# Crystals that contain lanthanum: density, elastic constant C11, shear modulus and elastic constant C44

CP2K calculations with rev-vdW-DF2 give the density, elastic constant C11, shear modulus and elastic constant C44 listed here for 7 crystals that contain lanthanum.

```
crystal             density (g/cm³)  C11 (GPa)  shear modulus (GPa)  C44 (GPa)
LaPd3 (Cu3Au type)           10.088      171.5                48.77         55
LaPb3 (Cu3Au type)           10.074       62.1                18.41         25
LaIn3 (Cu3Au type)            7.338       86.7                28.60         31
LaSn3 (Cu3Au type)            7.090       72.1                23.24         31
LaZn (CsCl type)              6.377       72.9                26.04         34
La4Se3S (Pm-3m)               6.185      192.8                31.68         13
LaH2 (fluorite)               5.213       96.2                34.05         49
```

The shear modulus is highest for LaPd3, at 48.77 GPa, and lowest for LaPb3, at 18.41 GPa. The elastic constant C11 and the shear modulus tend to rise together: a higher elastic constant C11 mostly comes with a higher shear modulus. La4Se3S does not fit this trend. Its elastic constant C11 is higher than that of LaPd3 (192.8 GPa against 171.5 GPa), yet its shear modulus is lower (31.68 GPa against 48.77 GPa).